## Computed minimum direct gaps of crystals that contain sulfur

The following 8 crystals that contain sulfur were calculated with PBEsol in VASP, and the table reports their minimum direct gaps. The mean atomic mass is not a calculated result but follows directly from the chemical formula.

| crystal | structure | mean atomic mass (u) | minimum direct gap (eV) |
|---|---|---|---|
| Li2ZrSO6 | R3 | 23.32 | 3.302 |
| GaCuS2 | R-3m | 49.35 | 1.389 |
| Mg2ZnSe2S | Cmc2_1 | 50.67 | 2.363 |
| CrCuSnS4 | Imma | 51.78 | 0.416 |
| Li2GePbS4 | I-42m | 52.74 | 2.257 |
| LiBiS2 | Amm2 | 70.01 | 1.489 |
| Ge4Te2SeS | Cm | 82.09 | 0.432 |
| Pb5TeS4 | I4/m | 129.18 | 0.183 |

The largest minimum direct gap in the table belongs to Li2ZrSO6 (3.302 eV), and the smallest to Pb5TeS4 (0.183 eV). A higher mean atomic mass usually goes with a smaller minimum direct gap in this table. Li2GePbS4 and GaCuS2 run counter to this tendency. Li2GePbS4 has the higher mean atomic mass of the two, 52.74 u against 49.35 u, but a larger minimum direct gap, 2.257 eV against 1.389 eV. Of the crystals in the table, 3 contain lithium. Their mean minimum direct gap is 2.349 eV, while that of the rest is 0.957 eV. CrCuSnS4 and Li2GePbS4 have nearly the same mean atomic mass (51.78 u and 52.74 u) but clearly different minimum direct gaps (0.416 eV and 2.257 eV).